The density and volume per atom of crystals of space group Pmmm that contain nitrogen

Using PBE calculations run in VASP 6.6.1, the density and volume per atom were determined for 13 crystals of space group Pmmm that contain nitrogen. The results are shown below. Of the quantities in the table, the mean atomic mass is the one that follows from the formula rather than from a calculation.

```
crystal,density (g/cm³),volume per atom (Å³),mean atomic mass (u)
Hf3Ti5N8,8.8,10.507,55.4
ZrVN2,6.5,10.882,42.5
YAl2N3,4.7,10.897,30.8
Nb3CN2,8.0,10.965,53.1
Ta8C3N5,14.6,11.016,97.1
Ta2CN,14.6,11.052,97.0
ZrHfNb2N4,9.4,11.338,63.9
YScAlN3,4.8,11.788,33.8
Sc3InN4,5.3,11.924,38.2
YScGaN3,5.6,12.209,40.9
YScInN3,6.1,13.173,48.5
Y2ScInN4,6.0,13.617,49.2
Zr2Pb2N3F3,7.5,15.424,69.6
```

- Sorting the crystals by mean atomic mass reveals a general tendency for the density to be higher where the mean atomic mass is higher.
- The trend does not hold for every pair. For Y2ScInN4 the mean atomic mass is 49.2 u, higher than the 42.5 u of ZrVN2, but the density of Y2ScInN4 is 6.0 g/cm³, which is lower than the 6.5 g/cm³ found for ZrVN2.
- The lower density of Y2ScInN4 compared with ZrVN2 comes from the larger room its atoms take up, with a volume per atom of 13.617 Å³ against 10.882 Å³. This outweighs the higher mean atomic mass of Y2ScInN4, since density is mean atomic mass divided by volume per atom.
- Averaged over the 3 crystals that contain carbon, the density is 12.4 g/cm³, compared with 6.5 g/cm³ for the others.